Density of states near the Fermi level, bulk modulus and shear modulus for crystals that contain titanium

The table below lists 16 crystals that contain titanium with their density of states near the Fermi level, bulk modulus and shear modulus. All values were calculated with PBE in GPAW.

```
crystal             DOS within 0.2 eV of the Fermi level (states/eV per atom)  bulk modulus (GPa)  shear modulus (GPa)
Ti3TaC4 (Pm-3m)                                                          0.22               274.1               194.34
Hf2TiC3 (P-3m1)                                                          0.15               246.1               178.75
HfTiC2 (P4/mmm)                                                          0.15               240.5               176.75
ZrTiC2 (P4/mmm)                                                          0.16               230.5               166.73
ZrTiN2 (P4/mmm)                                                          0.43               258.1               166.42
TiRu (CsCl type)                                                         0.27               214.8               108.26
Ba2TiTaO6 (Fm-3m)                                                        0.24               163.1                99.15
TiP (rock salt)                                                          0.66               137.0                82.51
TiAs (P6_3/mmc)                                                          0.47               119.8                72.16
TiMoGe2 (P-6m2)                                                          0.59               144.1                71.47
CaMgTi2P4 (P4/mmm)                                                       0.33                90.6                50.48
TiZn3 (Cu3Au type)                                                       0.81               101.1                43.60
TiTaGe2 (Amm2)                                                           0.49               144.4                43.40
Ti3AlGe (Pm-3m)                                                          0.96                90.5                39.23
TiSi (rock salt)                                                         0.30               117.2                22.18
Ti3Ta (Fm-3m)                                                            1.98               124.1                18.78
```

The highest bulk modulus in the table belongs to Ti3TaC4 (274.1 GPa). The lowest bulk modulus belongs to Ti3AlGe (90.5 GPa). On the whole, a higher bulk modulus goes with a higher shear modulus in this table. Expect some exceptions. The tendency does not hold for TiTaGe2 and TiAs. The bulk modulus of TiTaGe2 is 144.4 GPa and that of TiAs is 119.8 GPa, but the shear modulus of TiTaGe2 (43.40 GPa) is lower than that of TiAs (72.16 GPa). We see the same kind of exception with Ti3Ta and CaMgTi2P4. With 124.1 GPa, Ti3Ta has a higher bulk modulus than CaMgTi2P4 at 90.6 GPa, but Ti3Ta has a shear modulus of 18.78 GPa, which is lower than the 50.48 GPa found for CaMgTi2P4.